The table lists maximum gap near the Fermi level and maximum atomic spin moment for 11 point defects in crystals that contain oxygen, all calculated with B3LYP in the unnamed plane-wave code. No relaxation was part of these runs. The structures had already been relaxed with r2SCAN.

| crystal | crystal structure | defect | max. gap near the Fermi level (eV) | max. spin moment of an atom (μB) |
|---|---|---|---|---|
| CaCdSi2O6 | C2/c | Cd vacancy, cell of 39 atoms | 4.8 | 0.322 |
| MgZn2O3 | P6_3mc | Zn vacancy (site 1 of 2), cell of 47 atoms | 2.2 | 0.486 |
| GaCuO2 | R-3m | Ga vacancy, cell of 27 atoms | 1.5 | 0.435 |
| TiO2 | Pbcn | N-doped, cell of 24 atoms | 2.8 | 0.628 |
| La2Ti2O7 | Fd-3m | Li interstitial, cell of 45 atoms | 3.6 | 0.592 |
| MnCO3 | R-3c | O interstitial, cell of 41 atoms | 4.6 | 4.261 |
| Sr2FeO3 | Immm | Fe vacancy, cell of 29 atoms | 2.3 | 3.424 |
| KNaLi6Pb2O8 | P1 | Pb vacancy (site 1 of 2), cell of 35 atoms | 2.1 | 0.771 |
| Ca2Nb2O7 | Fd-3m | Sn-doped, cell of 44 atoms | 3.0 | 0.242 |
| Sc2AlGaO6 | Cm | 25% Mg | 3.1 | 0.666 |
| LiTaO3 | R3c | Nb-doped, cell of 40 atoms | 3.2 | 0.884 |

Looking down the maximum atomic spin moment column, the values run from 0.242 μB for Sn-doped Ca2Nb2O7 to 4.261 μB for the O interstitial in MnCO3. No clear relation between maximum gap near the Fermi level and maximum atomic spin moment shows up in this table.